# Calculated maximum zone-centre phonon frequency without LO shift, minimum optical phonon frequency, Young's modulus and mean nearest-neighbour distance of crystals of space group Cmmm

The following table gives maximum zone-centre phonon frequency without LO shift, minimum optical phonon frequency, Young's modulus and mean nearest-neighbour distance for each of 17 crystals of space group Cmmm, as calculated at the PET-OMat-S level in UPET.

```
crystal     max. phonon at Γ, no LO shift (cm⁻¹)  min. optical phonon at Γ (cm⁻¹)  Young's modulus (GPa)  mean nearest-neighbour distance (Å)
Al3Ga                                     310.86                             75.8                   43.1                                2.873
LaEuAl8                                   384.64                             67.0                   70.5                                2.756
AlIn3Au2                                  231.27                             30.5                   52.4                                2.743
HfMnGa2                                   213.81                             69.3                  101.2                                2.731
CsRbFe4As4                                294.87                             64.6                   50.5                                2.599
Al2GaPtRu2                                325.45                             95.6                  251.1                                2.589
ZrTi2VSi4                                 386.84                            103.0                   90.8                                2.589
CoNiCu2                                   282.77                            110.9                  166.3                                2.480
MnFe6Pt                                   286.51                            120.1                  175.9                                2.467
MnFe3Co2                                  301.80                            135.7                  233.6                                2.447
MnFe2                                     305.38                             63.8                  202.0                                2.438
VBrN                                      706.32                           -455.0                  145.9                                2.123
HfNbO4                                    747.46                            100.5                  216.9                                2.079
SrCo2O3                                   608.39                            124.0                  138.8                                2.019
VPbO4                                     681.56                             93.4                  190.1                                1.993
TaV3O8                                    813.73                             66.9                  267.8                                1.960
MoS2O9                                    858.22                           -663.7                  290.6                                1.691
```

- Of all entries, Al3Ga shows the lowest Young's modulus, 43.1 GPa, and MoS2O9 the highest, 290.6 GPa.
- When the crystals are compared pairwise, the one with the larger mean nearest-neighbour distance mostly has the lower Young's modulus.
- An exception is found in Al2GaPtRu2 and SrCo2O3. The mean nearest-neighbour distance is 2.589 Å for Al2GaPtRu2 and 2.019 Å for SrCo2O3, so Al2GaPtRu2 has the larger mean nearest-neighbour distance, while its Young's modulus, 251.1 GPa, is higher than that of SrCo2O3, 138.8 GPa.
- A similar mean nearest-neighbour distance does not imply a similar Young's modulus here. For CsRbFe4As4 the mean nearest-neighbour distance is 2.599 Å and the Young's modulus 50.5 GPa, for Al2GaPtRu2 the mean nearest-neighbour distance is 2.589 Å and the Young's modulus 251.1 GPa.
- The mean Young's modulus is 131.9 GPa for the crystals outside the group of 5 that contain oxygen, and 220.8 GPa within that group.

In the table of phonon frequencies, a negative value stands for an imaginary frequency. Where one appears, the structure is not stable in this form.